Effective electron mass, minimum optical phonon frequency and estimated Vickers hardness of crystals that contain aluminium

Below are the effective electron mass, minimum optical phonon frequency and estimated Vickers hardness of 7 crystals that contain aluminium. The calculations used PBEsol as implemented in Quantum ESPRESSO.

```
crystal,electron mass (mₑ),min. optical phonon at Γ (cm⁻¹),estimated Vickers hardness (GPa)
Al2GaSbAs2 (I-4m2),0.08,63.84,5
Al3Sb2As (P3m1),0.10,45.16,5
Al3AsPN (Imm2),0.15,96.03,8
Al4SbAs2P (Pmm2),0.27,65.56,6
Al2BAsP2 (I-4m2),0.31,91.81,8
Al2InAsP2 (Imm2),0.33,76.81,6
GaAl3N4 (P-43m),0.44,243.02,17
```

- There is a tendency for the effective electron mass to be larger when the estimated Vickers hardness is higher.
- Al3AsPN and Al2InAsP2 go against this tendency. Al3AsPN has the higher estimated Vickers hardness (8 GPa against 6 GPa), yet its effective electron mass is smaller: 0.15 mₑ against 0.33 mₑ.
- The effective electron mass ranges from 0.08 mₑ for Al2GaSbAs2 to 0.44 mₑ for GaAl3N4.
- For the 3 entries that contain antimony, the mean effective electron mass comes to 0.15 mₑ. The other entries average 0.31 mₑ.